For 11 crystals that contain mercury I computed the elastic constant C44, longitudinal speed of sound, transverse speed of sound and minimum optical phonon frequency with LDA in GPAW, and the results are collected in the table below.

```
crystal	C44 (GPa)	longitudinal speed of sound (km/s)	transverse speed of sound (km/s)	min. optical phonon at Γ (cm⁻¹)
Hg2Pd (P4/mmm)	44	3.2	1.47	49
LiHgP (half-Heusler)	43	4.0	2.25	169
ZnHg2Te3 (I-4m2)	25	3.1	1.53	24
ZnHg3Te4 (P-4m2)	24	3.0	1.48	21
HgCdSe2 (P-4m2)	23	3.3	1.48	28
MgHgSe2 (P-4m2)	22	3.5	1.58	37
ZnHgS2 (P3m1)	21	4.0	1.92	39
MgHg2Te3 (I-4m2)	19	3.0	1.43	23
ZnHgTeSe (R3m)	17	3.3	1.58	26
MgHg2Te3 (P3m1)	11	3.0	1.41	21
LuHgSn (half-Heusler)	2	2.6	0.48	110
```

The transverse speed of sound spans from 0.48 km/s for LuHgSn up to 2.25 km/s for LiHgP. Crystals with a higher longitudinal speed of sound tend to have a higher transverse speed of sound as well, though the trend is not strict. One pair that goes against the trend is Hg2Pd and ZnHg3Te4. The longitudinal speed of sound is 3.2 km/s for Hg2Pd and 3.0 km/s for ZnHg3Te4, while the transverse speed of sound is 1.47 km/s and 1.48 km/s, so the transverse speed of sound of Hg2Pd is lower despite its higher longitudinal speed of sound.